## Calculated band gaps of crystals that contain oxygen

The table lists the band gaps of 15 crystals that contain oxygen, calculated with BLYP in Quantum ESPRESSO. These calculations used structures relaxed in advance with r2SCAN. The mean atomic mass given in the table derives from the formula alone.

```
crystal             mean atomic mass (u)  band gap (eV)
GaCd2AgO4 (I-4)                     58.3            0.0
ZrO (P-62m)                         53.6            0.0
Ba3WO6 (R-3)                        69.2            3.1
TiFePbBiO6 (Imm2)                   61.6            0.7
GaCd2AgO4 (Aem2)                    58.3            0.0
K2MoO4 (C2/m)                       34.0            4.3
Ba2ZrTiO6 (Pmm2)                    51.0            2.4
InTlB2O6 (R-3)                      43.7            1.7
TaVO4 (I4_1md)                      49.3            0.0
TaRuO4 (Pmmm)                       57.7            0.0
ScTaPb2O6 (P4/mmm)                  73.6            2.2
LaTaO4 (P2/c)                       64.0            4.0
YNbO4 (Cmmm)                        41.0            2.3
Mg4CdO5 (I-4m2)                     29.0            2.0
ZrTiPb2O6 (P4mm)                    64.9            1.8
```

The mean atomic mass of LaTaO4 (64.0 u) is close to that of ZrTiPb2O6 (64.9 u). Their band gap, however, differs clearly, at 4.0 eV and 1.8 eV. In this table the mean atomic mass and the band gap show no clear relation.

Band gaps calculated with BLYP are usually smaller than measured values.